Calculations with r2SCAN+SOC in the unnamed code gave the surface energy, mean nearest-neighbour distance and work function of 9 films with (100) faces. These values are collected in the table.

```
crystal,crystal structure,film,surface energy (J/m²),mean nearest-neighbour distance (Å),work function (eV)
YScSb(100),P4/nmm,8.6 Å,1.23,3.05,3.52
Zr2TaGe2(100),P4/mbm,3.5 Å,2.43,2.75,3.93
Ta4W(100),I4/m,10.9 Å,3.14,2.74,4.06
BaAg2Ge2(100),I4/mmm,9.1 Å,0.82,2.73,3.61
LaMg2Zn2(100),I4/mmm,4.3 Å,0.98,2.72,3.39
RuSn2(100),I4/mcm,9.5 Å,1.14,2.67,4.40
CuAuSn(100),I4/mmm,4.1 Å,0.91,2.59,4.35
ZnGaCuIr(100),I-4m2,5.7 Å,1.63,2.55,4.63
YCu2Si2(100),I4/mmm,5.9 Å,1.78,2.46,4.23
```

In most pairs of crystals, the one with the larger mean nearest-neighbour distance has the smaller work function. Zr2TaGe2(100) is an exception. Its mean nearest-neighbour distance is larger than that of LaMg2Zn2(100), 2.75 Å against 2.72 Å. Yet its work function is larger, 3.93 eV against 3.39 eV. The tendency fails for RuSn2(100) and YCu2Si2(100) too. With 2.67 Å against 2.46 Å, RuSn2(100) has the larger mean nearest-neighbour distance. Its work function, 4.40 eV, is larger than the 4.23 eV found for YCu2Si2(100). 3 crystals in the table contain copper. Their mean work function is 4.40 eV. The others average 3.82 eV. For ZnGaCuIr(100), the work function is 4.63 eV. No other crystal here reaches that. At the other end stands LaMg2Zn2(100), with 3.39 eV.